### Computed maximum shift of a host atom and outward shift of the neighbours of selected point defects in crystals that contain arsenic

This table collects calculated maximum shift of a host atom and outward shift of the neighbours for 15 point defects in crystals that contain arsenic. The calculations were carried out in UPET with PET-OMat-S.

```
crystal,crystal structure,defect,max. shift of a host atom (Å),mean outward shift of neighbours (Å)
Al2InAs3,P3m1,"As vacancy (next to 3 Al and 1 In), cell of 53 atoms",0.886,-0.02
B5AsP2N2,Cm,"As vacancy, cell of 39 atoms",0.502,-0.05
Ca3In2As4,Pnnm,"In-on-As antisite (6-fold site), cell of 36 atoms",0.414,0.14
LaRu2As2,I4/mmm,"La-on-Ru antisite, cell of 25 atoms",0.367,0.36
GaBAsP,R3m,"B-on-P antisite, cell of 28 atoms",0.362,-0.26
AlGa3Sb2As2,Pmm2,"Sb-on-Al antisite (next to 4 Sb), cell of 32 atoms",0.330,0.23
Ni2SbAs,P-6m2,"As-on-Ni antisite, cell of 32 atoms",0.208,0.13
AlGa2In2As5,R3m,"Al-on-In antisite (site 1 of 2), cell of 40 atoms",0.175,-0.14
GaInSbAs,Pmm2,"Sb-on-As antisite, cell of 32 atoms",0.149,0.14
In2AsP,P-4m2,"P vacancy, cell of 31 atoms",0.136,-0.13
Ga7Sb2As4P,R3m,"As-on-Ga antisite (site 5 of 7), cell of 42 atoms",0.126,0.11
Ti4As3,I-43d,"Ti-on-As antisite, cell of 28 atoms",0.114,0.09
AlGa3InAs5,Cm,"Ga-on-As antisite (next to 1 Al, 2 Ga and 1 In), cell of 30 atoms",0.095,0.00
Al2In3As4P,R3m,"P-on-As antisite (next to 1 Al and 3 In), cell of 30 atoms",0.078,-0.07
Ga3As2P,Imm2,"P-on-Ga antisite (next to 3 As and 1 P), cell of 30 atoms",0.048,0.01
```

The maximum shift of a host atom ranges from 0.048 Å for the P-on-Ga antisite in Ga3As2P up to 0.886 Å for the As vacancy in Al2InAs3. Knowing the outward shift of the neighbours of a crystal in this table does not say much about its maximum shift of a host atom.